The table lists the lattice parameter c and lattice parameter b of 6 crystals of space group P-1 that contain antimony, calculated with PET-OMAD-S in UPET 0.3.1.

```
crystal	c (Å)	b (Å)
Rh2SbSe8	6.25	6.111
RhSb2Se8	6.56	6.247
In2AuSb2	6.71	6.520
ReSb4	7.13	7.067
RuSb4	8.87	8.153
Sb4Te3Se3	9.97	7.178
```

In most cases, the lattice parameter c is larger where the lattice parameter b is larger. The trend does not hold for RuSb4 and Sb4Te3Se3. Although the lattice parameter b of RuSb4 is larger (8.153 Å versus 7.178 Å), its lattice parameter c, 8.87 Å, is smaller than that of Sb4Te3Se3, 9.97 Å.